Table of maximum gap near the Fermi level, maximum atomic spin moment and defect formation energy for calcium vacancies

The table below gives the maximum gap near the Fermi level, maximum atomic spin moment and defect formation energy of 8 calcium vacancies, calculated with r2SCAN in the unnamed plane-wave code.

```
crystal,crystal structure,defect,max. gap near the Fermi level (eV),max. spin moment of an atom (μB),defect formation energy (eV)
CaGa2O4,spinel,"Ca vacancy, cell of 27 atoms",2.252,0.478,9.128
CsCaH3,R-3m,"Ca vacancy, −1% biaxial strain in the (111) plane, cell of 44 atoms",3.187,0.233,7.702
CaCl2O4,–,"Ca vacancy, sheet, cell of 27 atoms",3.219,0.078,8.918
Ba2CaWO6,I4/m,"Ca vacancy, cell of 39 atoms",3.404,0.135,10.082
Ca3SiO5,R3m,"Ca vacancy (site 1 of 3), cell of 26 atoms",3.576,0.768,8.241
CaSeO4,I4_1/a,"Ca vacancy, cell of 23 atoms",4.099,0.285,12.111
CaSO4,Cmcm,"Ca vacancy, cell of 47 atoms",6.883,0.130,12.174
SrCaF4,P4/mmm,"Ca vacancy, cell of 47 atoms",7.611,0.177,15.060
```

There is a general tendency for the maximum gap near the Fermi level to be larger where the defect formation energy is higher. This does not hold for the Ca vacancy in CaGa2O4 and the Ca vacancy in Ca3SiO5. The defect formation energy of the Ca vacancy in CaGa2O4 is higher, at 9.128 eV against 8.241 eV, but its maximum gap near the Fermi level is smaller, at 2.252 eV against 3.576 eV. Of the crystals in the table, the Ca vacancy in SrCaF4 has the highest defect formation energy, at 15.060 eV, and the Ca vacancy in CsCaH3 has the lowest defect formation energy, at 7.702 eV. The defects are neutral, and their energies refer to atoms exchanged with the pure elements.